Calculated lattice parameter a and maximum zone-centre phonon frequency without LO shift of crystals with the half-Heusler structure that contain silicon

Calculations with r2SCAN in the unnamed plane-wave code were made for 14 crystals with the half-Heusler structure that contain silicon, and the lattice parameter a and maximum zone-centre phonon frequency without LO shift obtained from them are listed below.

| crystal | a (Å) | max. phonon at Γ, no LO shift (cm⁻¹) |
|---|---|---|
| VCoSi | 5.381 | 372.6 |
| NiRuSi | 5.471 | 292.1 |
| NiPtSi | 5.566 | 276.5 |
| TaNiSi | 5.630 | 306.3 |
| NbNiSi | 5.641 | 302.2 |
| VRuSi | 5.683 | 282.6 |
| PdPtSi | 5.689 | 323.2 |
| RuWSi | 5.792 | 314.6 |
| PdWSi | 5.862 | 250.5 |
| NbRuSi | 5.886 | 259.7 |
| PtWSi | 5.899 | 250.7 |
| WMoSi | 5.959 | 263.2 |
| HfPtSi | 6.072 | 259.6 |
| ZrPtSi | 6.107 | 263.5 |

The highest maximum zone-centre phonon frequency without LO shift in the table was that of VCoSi, 372.6 cm⁻¹, and the lowest was that of PdWSi, 250.5 cm⁻¹. Where the lattice parameter a was larger, the maximum zone-centre phonon frequency without LO shift was mostly lower. One exception was RuWSi: its lattice parameter a was larger than that of NiPtSi (5.792 Å against 5.566 Å), yet its maximum zone-centre phonon frequency without LO shift, 314.6 cm⁻¹, was higher than the 276.5 cm⁻¹ of NiPtSi.